Table of mean nearest-neighbour distance and heat capacity at 300 K for crystals that contain niobium

The following table gathers 6 crystals that contain niobium, together with their mean nearest-neighbour distance and heat capacity at 300 K as calculated at the PET-OMAD-S level in UPET 0.3.1.

| crystal | structure | mean nearest-neighbour distance (Å) | isobaric heat capacity at 300 K (J/(K·mol of atoms)) |
|---|---|---|---|
| NbW | Fd-3m | 2.778 | 23.84 |
| Ta3NbP4 | C2 | 2.511 | 21.83 |
| NbP2 | C2/m | 2.452 | 21.78 |
| TaNbC2 | P-3m1 | 2.251 | 19.23 |
| TiNbN2 | P-6m2 | 2.141 | 18.67 |
| KNbO3 | R3m | 2.072 | 20.26 |

There is a general tendency in the table for the heat capacity at 300 K to increase as the mean nearest-neighbour distance increases. Contrary to this tendency, TaNbC2 has a larger mean nearest-neighbour distance than KNbO3 (2.251 Å against 2.072 Å), while its heat capacity at 300 K is lower (19.23 J/(K·mol of atoms) against 20.26 J/(K·mol of atoms)).